**Calculated net spin moments per atom of crystals that contain iron**

We calculated the net spin moments per atom of 17 crystals that contain iron with PBEsol, using FLEUR, and collect the results here. Structure relaxation had been done separately, with PBE. Unlike the other columns, the mean atomic mass is taken from the formula rather than calculated.

```json
[
  {"crystal": "Fe4Co", "structure": "R-3m", "mean atomic mass (u)": 56.46, "net moment per atom (μB)": 2.349},
  {"crystal": "Mn7FeNi8", "structure": "Fmmm", "mean atomic mass (u)": 56.87, "net moment per atom (μB)": 2.142},
  {"crystal": "Fe5Co4Pt", "structure": "P4/mmm", "mean atomic mass (u)": 71.00, "net moment per atom (μB)": 2.125},
  {"crystal": "FeCo", "structure": "R-3m", "mean atomic mass (u)": 57.39, "net moment per atom (μB)": 2.064},
  {"crystal": "MnFePt2", "structure": "P4/mmm", "mean atomic mass (u)": 125.24, "net moment per atom (μB)": 1.894},
  {"crystal": "Fe5NiPt2", "structure": "Cmmm", "mean atomic mass (u)": 91.01, "net moment per atom (μB)": 1.875},
  {"crystal": "Fe2CoPt", "structure": "P2/m", "mean atomic mass (u)": 91.43, "net moment per atom (μB)": 1.869},
  {"crystal": "Fe3RhN", "structure": "Pm-3m", "mean atomic mass (u)": 56.89, "net moment per atom (μB)": 1.728},
  {"crystal": "Mn3GaFe3Ge", "structure": "P4mm", "mean atomic mass (u)": 59.34, "net moment per atom (μB)": 1.489},
  {"crystal": "FeCoPd2", "structure": "P4/mmm", "mean atomic mass (u)": 81.90, "net moment per atom (μB)": 1.394},
  {"crystal": "MnFeNi5Pd", "structure": "Amm2", "mean atomic mass (u)": 63.83, "net moment per atom (μB)": 1.222},
  {"crystal": "FePt2", "structure": "I4/mmm", "mean atomic mass (u)": 148.67, "net moment per atom (μB)": 1.200},
  {"crystal": "FeNi6Pt", "structure": "P4/mmm", "mean atomic mass (u)": 75.39, "net moment per atom (μB)": 0.865},
  {"crystal": "TiFe2", "structure": "P6_3/mmc", "mean atomic mass (u)": 53.19, "net moment per atom (μB)": 0.797},
  {"crystal": "Zr2FeCo3", "structure": "R-3m", "mean atomic mass (u)": 69.18, "net moment per atom (μB)": 0.495},
  {"crystal": "MgCr4FeO8", "structure": "Imm2", "mean atomic mass (u)": 29.72, "net moment per atom (μB)": 0.286},
  {"crystal": "FeCoSiGe", "structure": "P2_1", "mean atomic mass (u)": 53.87, "net moment per atom (μB)": 0.262}
]
```

Of all the crystals listed, Fe4Co has the largest net spin moment per atom (2.349 μB) and FeCoSiGe the smallest (0.262 μB). The mean atomic mass and the net spin moment per atom do not show any clear connection across these crystals.